**Young's modulus and mean nearest-neighbour distance: results for crystals that contain selenium**

For 15 crystals that contain selenium, Young's modulus and mean nearest-neighbour distance were calculated with Stillinger-Weber using LAMMPS. The results are listed below.

| crystal | structure | Young's modulus (GPa) | mean nearest-neighbour distance (Å) |
|---|---|---|---|
| Zn3Hg3Se2S4 | P1 | 76.2 | 2.4230 |
| Cd2HgSe2S | Imm2 | 74.5 | 2.5796 |
| ZnCd3SeS3 | Imm2 | 95.3 | 2.4556 |
| ZnCd6Hg3Te8Se2 | C2 | 51.7 | 2.7174 |
| ZnCd3SeS3 | Pmm2 | 98.1 | 2.4585 |
| Zn7HgSe8 | Pm | 72.0 | 2.4597 |
| Hg4TeSeS2 | P1 | 52.4 | 2.5842 |
| Hg4Te3Se | Pmm2 | 40.7 | 2.7188 |
| Zn3Cd2Se4S | R3m | 83.3 | 2.4563 |
| Zn5SeS4 | R3m | 73.3 | 2.3520 |
| Zn5TeSeS3 | C222_1 | 76.6 | 2.4103 |
| Zn4Cd8Te4Se5S3 | P1 | 74.6 | 2.5312 |
| Cd4TeSe2S | Pmm2 | 72.2 | 2.6189 |
| ZnCdSeS | R3m | 95.2 | 2.4268 |
| Hg4Te2SeS | P1 | 44.6 | 2.6285 |

Values of Young's modulus range from 40.7 GPa for Hg4Te3Se to 98.1 GPa for ZnCd3SeS3 (Pmm2). Young's modulus and mean nearest-neighbour distance tend to move in opposite directions: where Young's modulus is higher, mean nearest-neighbour distance is usually smaller. An exception: ZnCd3SeS3 (Pmm2) has a Young's modulus of 98.1 GPa against 73.3 GPa for Zn5SeS4, so the higher value, but a mean nearest-neighbour distance of 2.4585 Å against 2.3520 Å, which is larger. The 7 crystals that contain mercury have a mean Young's modulus of 58.9 GPa. The others average 83.6 GPa.